**Young's modulus and effective electron mass of crystals that contain zinc: calculated values**

For 8 crystals that contain zinc, the Young's modulus and effective electron mass were computed with PBE+D3(BJ) in CP2K, and the results appear in the table.

```
crystal           Young's modulus (GPa)  electron mass (mₑ)
Mg4ZnO5 (I4/m)                    272.5                0.31
ZnSiN2 (R3m)                      237.9                0.26
ZnO (rock salt)                   177.8                0.18
ZnSnO3 (R32)                      143.0                0.16
Mg4ZnSe5 (I4/m)                   115.9                0.28
Zn4TeS3 (Cm)                       66.4                0.15
Zn4Te3Se (P-43m)                   61.8                0.09
ZnHgS2 (P6_3mc)                    55.1                0.07
```

Among these crystals, Mg4ZnO5 had the largest effective electron mass, at 0.31 mₑ, and ZnHgS2 the smallest, at 0.07 mₑ. Broadly, the crystals with the larger effective electron masses were also those with the higher Young's moduli. Not every pair followed this tendency. Mg4ZnSe5 had the larger effective electron mass (0.28 mₑ against 0.18 mₑ for ZnO), yet its Young's modulus was lower: 115.9 GPa against 177.8 GPa.